This table gives calculated mean nearest-neighbour distance, formation energy and minimum direct gap for 12 crystals with the half-Heusler structure. The method is AM05, and the program is VASP 6.6.1.

<table>
<tr><th>crystal</th><th>mean nearest-neighbour distance (Å)</th><th>formation energy (eV/atom)</th><th>minimum direct gap (eV)</th></tr>
<tr><td>HfPdGe</td><td>2.620</td><td>-0.75</td><td>1.50</td></tr>
<tr><td>HfNiSi</td><td>2.474</td><td>-0.85</td><td>1.08</td></tr>
<tr><td>ScPtSb</td><td>2.731</td><td>-1.17</td><td>0.93</td></tr>
<tr><td>ScAuGe</td><td>2.683</td><td>-0.73</td><td>0.91</td></tr>
<tr><td>ZrPdGe</td><td>2.635</td><td>-0.81</td><td>1.24</td></tr>
<tr><td>ThPtSn</td><td>2.915</td><td>-1.05</td><td>0.83</td></tr>
<tr><td>ThPdSn</td><td>2.905</td><td>-0.88</td><td>0.44</td></tr>
<tr><td>ScAuSi</td><td>2.647</td><td>-0.70</td><td>1.62</td></tr>
<tr><td>YPtSb</td><td>2.825</td><td>-1.21</td><td>0.39</td></tr>
<tr><td>ScAuSn</td><td>2.779</td><td>-0.80</td><td>1.40</td></tr>
<tr><td>TiPdGe</td><td>2.546</td><td>-0.64</td><td>1.52</td></tr>
<tr><td>ThNiSn</td><td>2.812</td><td>-0.70</td><td>0.26</td></tr>
</table>

In general, the mean nearest-neighbour distance is smaller where the minimum direct gap is larger, though not in every case. ScAuSi and HfNiSi go against the tendency. With 1.62 eV against 1.08 eV, the minimum direct gap of ScAuSi is larger, while its mean nearest-neighbour distance, 2.647 Å, is larger than that of HfNiSi, 2.474 Å. In the series TiPdGe 1.52 eV, ZrPdGe 1.24 eV, HfPdGe 1.50 eV, only one element changes, moving down its group, yet the minimum direct gap goes up at some steps and down at others.